Each of the 7 point defects in crystals that contain oxygen in this table comes with its gap between filled and empty levels, change in volume per atom and maximum atomic spin moment, as calculated with HSE06 in the unnamed plane-wave code.

```
crystal,crystal structure,defect,gap between filled and empty levels (eV),change in volume (%),max. spin moment of an atom (μB)
Ga2O3,C2/m,"Be-doped, cell of 40 atoms",2.3,-1.5,0.8
In2O3,R-3c,"Fe-doped, cell of 40 atoms",2.6,-1.3,4.2
LiNbO3,R3c,25% Si,0.9,0.1,1.1
ZrSiO4,I4_1/amd,"Cr-doped, cell of 48 atoms",3.7,1.0,1.6
CaGe2O5,Pbam,"B-doped, cell of 32 atoms",2.0,1.1,0.5
HfNb3O6,R-3,"Br-doped, cell of 40 atoms",0.9,2.2,0.4
NiO,R-3m,"Pb-doped, cell of 28 atoms",2.9,6.3,1.7
```

Pb-doped NiO has the largest change in volume per atom in the table, at 6.3 %, and Be-doped Ga2O3 the smallest, at −1.5 %. Sorting the crystals by change in volume per atom does not bring any clear order to their maximum atomic spin moments.